The table lists the substitution energy and density of states near the Fermi level of 9 zinc-doped crystals, calculated with PBE in CP2K 2026.2.

| crystal | crystal structure | defect | substitution energy (eV) | DOS within 0.4 eV of the Fermi level (states/eV per atom) |
|---|---|---|---|---|
| GaInSbP | R3m | Zn-doped, cell of 28 atoms | -0.183 | 0.15 |
| InCu3O2 | R-3m | Zn-doped, cell of 24 atoms | 0.022 | 0.17 |
| Al2Cu | I4/mcm | Zn-doped, cell of 24 atoms | 0.309 | 0.36 |
| Ni3PtSi2Ge2 | Amm2 | Zn-doped, cell of 32 atoms | 1.736 | 0.37 |
| Al4CuRh | I422 | Zn-doped, cell of 24 atoms | 0.413 | 0.42 |
| Mo3Si | Pm-3n | Zn-doped, cell of 32 atoms | 0.945 | 0.48 |
| BaAlGe | P-6m2 | Zn-doped, +2.25% biaxial strain in the (0001) plane, cell of 24 atoms | -0.145 | 0.50 |
| GaPt6Bi | P4/mmm | Zn-doped, cell of 32 atoms | 0.133 | 0.54 |
| AlNiCu | P3m1 | Zn-doped, cell of 27 atoms | 0.040 | 0.56 |

Of all entries, the substitution energy of Zn-doped Ni3PtSi2Ge2 was highest (1.736 eV), and that of Zn-doped GaInSbP was lowest (-0.183 eV). No clear relation between density of states near the Fermi level and substitution energy was seen in this table.